For 12 crystals that contain cobalt we calculated the bulk modulus, volume per atom, transverse speed of sound and Poisson's ratio with EAM in LAMMPS, and the results are in the table below.

| crystal | structure | bulk modulus (GPa) | volume per atom (Å³) | transverse speed of sound (km/s) | Poisson's ratio |
|---|---|---|---|---|---|
| FeCo3Ni4 | P2/m | 171.3 | 11.06 | 2.810 | 0.3219 |
| Co2NiCu | P2/m | 167.3 | 11.23 | 2.784 | 0.3192 |
| CoCu | Amm2 | 140.9 | 11.47 | 2.631 | 0.3097 |
| Co5Pd | P-3m1 | 183.4 | 11.89 | 2.538 | 0.3522 |
| Co6NiPd | Pmn2_1 | 179.3 | 11.66 | 2.535 | 0.3509 |
| FeCoPd2 | Pmmm | 185.9 | 13.25 | 2.397 | 0.3565 |
| Co3Ni2Pt | I4_1/amd | 189.4 | 11.43 | 2.303 | 0.3505 |
| Co2CuAg | P2/m | 141.0 | 13.07 | 2.157 | 0.3624 |
| Co2NiPt | I4/mmm | 196.0 | 11.74 | 2.098 | 0.3656 |
| CoNiPd2Pt2 | P2_1/m | 225.8 | 13.50 | 2.081 | 0.3706 |
| CoCu2Pt | Pmmm | 170.6 | 11.90 | 1.979 | 0.3614 |
| Ta2CoW | Heusler | 168.5 | 15.96 | 1.847 | 0.3560 |

On the whole, the transverse speed of sound and the volume per atom move in opposite directions: a higher transverse speed of sound tends to come with a smaller volume per atom. Co5Pd and Co3Ni2Pt do not follow this. The transverse speed of sound of Co5Pd is higher (2.538 km/s versus 2.303 km/s), but its volume per atom of 11.89 Å³ is larger than the 11.43 Å³ of Co3Ni2Pt. FeCoPd2 and Co2NiPt are a further case. With a transverse speed of sound of 2.397 km/s against 2.098 km/s, FeCoPd2 has the higher transverse speed of sound, and still its volume per atom is larger: 13.25 Å³ for FeCoPd2, 11.74 Å³ for Co2NiPt. The 4 crystals that contain platinum have a mean transverse speed of sound of 2.115 km/s, the others one of 2.462 km/s. Of all crystals in the table, FeCo3Ni4 has the highest transverse speed of sound (2.810 km/s) and Ta2CoW the lowest transverse speed of sound (1.847 km/s).